**Crystals of three elements compared by degree of spin polarisation near the Fermi level and density of states near the Fermi level**

Calculations with PBEsol in FLEUR MaX-R8.1 supplied the degree of spin polarisation near the Fermi level and density of states near the Fermi level for the 15 crystals of three elements listed here. The atomic positions and cell shapes come from a prior relaxation at the PBE level.

| crystal | degree of spin polarisation (%) | DOS within 0.2 eV of the Fermi level (states/eV per atom) |
|---|---|---|
| CaFeO2 (P4/mmm) | 62 | 0.450 |
| Al3CoAg2 (P3m1) | 17 | 0.533 |
| BeFeNi2 (P4/mmm) | 23 | 0.533 |
| Fe2Co3Cu3 (P-4m2) | 54 | 0.706 |
| Co3RuSi4 (R3) | 16 | 0.712 |
| Fe2CoAg (Pmmm) | 58 | 0.764 |
| MnFe3Co2 (Cmmm) | 27 | 0.804 |
| Sc3Mn3Sn2 (P-6m2) | 35 | 0.837 |
| AlCoCu (half-Heusler) | 39 | 1.027 |
| TaVGe2 (R-3m) | 33 | 1.046 |
| Co2NiPd (P-6m2) | 69 | 1.073 |
| AlCo2Ni (I4/mmm) | 69 | 1.211 |
| LaFeSi (I4_1md) | 42 | 1.256 |
| Ti2CoCu (P4/mmm) | 4 | 1.267 |
| MnFeNi (I4mm) | 41 | 1.433 |

In this table, the density of states near the Fermi level and the degree of spin polarisation near the Fermi level show no clear relation to each other. Although their densities of states near the Fermi level are almost equal (1.256 states/eV per atom for LaFeSi, 1.267 states/eV per atom for Ti2CoCu), the two differ markedly in degree of spin polarisation near the Fermi level, at 42 % and 4 %. The highest density of states near the Fermi level in the table belongs to MnFeNi (1.433 states/eV per atom), the lowest to CaFeO2 (0.450 states/eV per atom).